The table lists 11 crystals that contain indium. For each one it gives the volume per atom and band gap. All values were calculated with HSE06 in the unnamed plane-wave code.

| crystal | volume per atom (Å³) | band gap (eV) |
|---|---|---|
| InCu2BSe4 (I-4) | 20.804 | 1.77 |
| ZnInCuSe3 (Cm) | 24.319 | 0.96 |
| InAuPd2 (P4/mmm) | 16.641 | 0.00 |
| InIrO4 (I4_1md) | 11.628 | 0.00 |
| Al2InSb2As (P3m1) | 28.953 | 0.42 |
| InAuSe2 (R-3m) | 22.137 | 0.00 |
| Sc3InN4 (P-43m) | 14.625 | 3.46 |
| InAgO2 (R-3m) | 14.806 | 1.63 |
| Al2In3As5 (R3m) | 26.189 | 1.01 |
| In7CuAu4 (P-43m) | 22.848 | 0.00 |
| In4GeSb2Se (I-42m) | 32.349 | 0.22 |

Plot band gap against volume per atom for these crystals. The points show no clear pattern. In4GeSb2Se has the largest volume per atom in the table, with 32.349 Å³. InIrO4 has the smallest volume per atom, with 11.628 Å³.